The table gives the density and volume per atom of 10 crystals of four elements, all of which I computed at the r2SCAN level using VASP 6.6.1. The calculations say nothing about whether each of these crystals can be produced, and some have so far only been described on paper.

```
crystal,structure,density (g/cm³),volume per atom (Å³)
Ga5InAs5P,Cm,5.18,23.22
Zr2HfTiSi4,P2_1,6.44,16.79
GaIn4Sb4P,Cm,5.46,31.84
ZnH2SO5,P-1,3.41,9.72
WSnTeSe3,C2/m,6.53,28.29
Ca2MgPN,P4/mmm,2.65,18.70
AlIn3SbAs3,P3m1,5.20,28.68
Ba2SrWO6,R-3,6.70,15.92
TiCo6Si3Ge3,P-6m2,7.49,12.00
MgZn2HgS4,Pm,4.60,21.81
```

TiCo6Si3Ge3 shows the highest density in the table, 7.49 g/cm³, while Ca2MgPN shows the lowest, 2.65 g/cm³. The density does not follow the volume per atom in any clear way here. The density follows from the mean atomic mass and the volume per atom: dividing the former, in u, by the latter, in Å³, and multiplying by 1.6605 yields g/cm³. The 3 crystals that contain phosphorus have a mean density of 4.43 g/cm³, against 5.77 g/cm³ for the rest.